For 8 crystals that contain manganese, the mean nearest-neighbour distance, density and maximum atomic spin moment were calculated with AM05 in VASP 6.6.1. The results are listed in the table below.

```
crystal	structure	mean nearest-neighbour distance (Å)	density (g/cm³)	max. spin moment of an atom (μB)
MnN	wurtzite	1.8356	6.0	1.2
Mn3Ge	P6_3/mmc	2.4738	8.6	1.4
Mn2NiPd3Ge3	Amm2	2.5194	9.4	3.3
MnPdGe	P-62m	2.5453	9.1	3.3
MnGaRh2	Heusler	2.5818	10.4	3.4
MnBi	NiAs type	2.8147	10.1	3.4
MnInNiSn	F-43m	2.8199	8.3	3.5
MnAu2	I4/mmm	2.7321	15.6	3.7
```

The maximum atomic spin moment is largest for MnAu2 (3.7 μB) and smallest for MnN (1.2 μB). There is a general tendency for the mean nearest-neighbour distance to be larger where the maximum atomic spin moment is larger. The tendency does not hold for MnAu2 and MnBi. The maximum atomic spin moment of MnAu2, 3.7 μB, is larger than that of MnBi, 3.4 μB, but its mean nearest-neighbour distance, 2.7321 Å, is smaller than the 2.8147 Å of MnBi.